The table gives calculated net spin moments per atom for 15 crystals of space group P4/mmm. The calculations were done in VASP 6.6.1 at the r2SCAN+rVV10 level. All crystal structures come from an earlier relaxation with PBEsol. The mean atomic mass in the table is not a calculated result, since it follows directly from the formula.

```
crystal     net moment per atom (μB)  mean atomic mass (u)
Eu2TeSe                          3.5                127.62
Fe2CoPd                          2.0                 69.26
FePt                             1.6                125.46
Fe2CoNi5                         1.4                 58.01
Fe2CoPt5                         1.3                143.25
Fe2CoPd5                         1.3                 87.84
CoAg                             0.9                 83.40
Ba3Fe2SeO5                       0.8                 62.06
TiVCo4Sn2                        0.6                 71.50
SrFeCO2                          0.4                 37.49
Ti3Ag5                           0.3                 85.37
Ca2TiFeO6                        0.3                 27.99
La2AlFeO6                        0.2                 45.66
HfTi2PbO6                        0.2                 57.74
SrCoCO2                          0.1                 38.11
```

Eu2TeSe comes out with the largest net spin moment per atom in the table, 3.5 μB, while SrCoCO2 has the smallest, 0.1 μB. In general, the mean atomic mass and the net spin moment per atom go up together, although not in every case. This does not hold for Ti3Ag5 and Fe2CoNi5, though: the mean atomic mass of Ti3Ag5 is higher (85.37 u compared with 58.01 u), yet its net spin moment per atom is smaller than that of Fe2CoNi5 (0.3 μB compared with 1.4 μB). Although Eu2TeSe and FePt are very close in mean atomic mass, at 127.62 u and 125.46 u, their net spin moments per atom of 3.5 μB and 1.6 μB are far apart. On average, the net spin moment per atom is 0.3 μB for the 6 crystals that contain oxygen and 1.4 μB for the rest.